We calculated the formation energy, volume per atom and maximum atomic spin moment of 15 crystals of space group P4/nmm with PBE+U, using VASP 6.6.1, and the results are collected in the table. Calculations of this kind do not show whether all of these crystals can be made, and some of them exist only on paper.

```
crystal    formation energy (eV/atom)  volume per atom (Å³)  max. spin moment of an atom (μB)
NaLaMnO4                        −2.58                  13.0                              2.97
GdAu3Ge                         −0.47                  21.1                              6.94
EuPd2Sn2                        −0.71                  23.6                              6.73
KLaMnO4                         −2.60                  14.0                              3.06
BaLuMn2O5                       −2.83                  13.3                              4.38
GdGa2Au2                        −0.61                  20.4                              6.96
CsKCr2F8                        −3.10                  16.1                              2.90
Ca2FeO3F                        −2.92                  13.0                              4.17
LiLaMnO4                        −2.67                  12.0                              3.07
EuAl2Au2                        −0.66                  21.3                              6.72
Mn2CdGeO5                       −1.89                  13.2                              4.63
GdPt2Sn2                        −0.75                  22.5                              6.94
EuPd2Sb2                        −0.78                  23.7                              6.73
Sr2CoO3F                        −2.74                  14.2                              2.86
EuPt3As                         −0.71                  19.6                              6.70
```

If we compare the formation energy with the maximum atomic spin moment, we find that the two rise together for the most part. The tendency does not always hold. For NaLaMnO4 the formation energy is −2.58 eV/atom, for BaLuMn2O5 it is −2.83 eV/atom. The maximum atomic spin moment of NaLaMnO4 is 2.97 μB, which is smaller than the 4.38 μB of BaLuMn2O5. No crystal in the table exceeds GdAu3Ge in formation energy, which reaches −0.47 eV/atom there, and none falls below CsKCr2F8, at −3.10 eV/atom.